## Computed maximum gap near the Fermi level and distance to the site's neighbours of point defects in crystals that contain sulfur

The table below lists 14 point defects in crystals that contain sulfur together with their maximum gap near the Fermi level and distance to the site's neighbours, all of which were calculated with r2SCAN in the unnamed plane-wave code.

| crystal | crystal structure | defect | max. gap near the Fermi level (eV) | mean distance to neighbours (Å) |
|---|---|---|---|---|
| GeS2 | Fdd2 | Se-doped, cell of 36 atoms | 2.721 | 2.356 |
| MgS | rock salt | As-doped, cell of 54 atoms | 2.571 | 2.665 |
| Mg7ZnS8 | Cmmm | Bi-doped, cell of 48 atoms | 2.371 | 2.724 |
| Zn2SeS | P-4m2 | Br-doped, cell of 32 atoms | 2.066 | 2.689 |
| Li3NbS4 | P-43m | 4.17% Ga | 1.624 | 2.539 |
| GeS | – | 6.25% Sb, sheet | 1.372 | 2.765 |
| Mg3Zn2S5 | I4/mmm | 6.67% Ag | 1.053 | 2.650 |
| In2S3 | R-3c | Se-doped, cell of 40 atoms | 0.932 | 2.713 |
| Pb7Te2S5 | C2/m | Sb-doped, cell of 28 atoms | 0.874 | 2.967 |
| Zn2CdHgS4 | P3m1 | Ga-doped, cell of 32 atoms | 0.826 | 2.394 |
| Zr2SN2 | P6_3/mmc | 12.5% As | 0.779 | 3.022 |
| CoSbS | P2_13 | P-doped, cell of 48 atoms | 0.701 | 2.367 |
| CuInS2 | I-42d | 10% Ga | 0.433 | 2.316 |
| In2HgS4 | I4_1/amd | Ge-doped, cell of 28 atoms | 0.377 | 2.546 |

In this table, the maximum gap near the Fermi level and the distance to the site's neighbours show no clear relation to each other. The distance to the site's neighbours ranges from 2.316 Å for CuInS2 with 10% Ga up to 3.022 Å for Zr2SN2 with 12.5% As, so these two crystals mark the smallest and the largest distance to the site's neighbours in the table.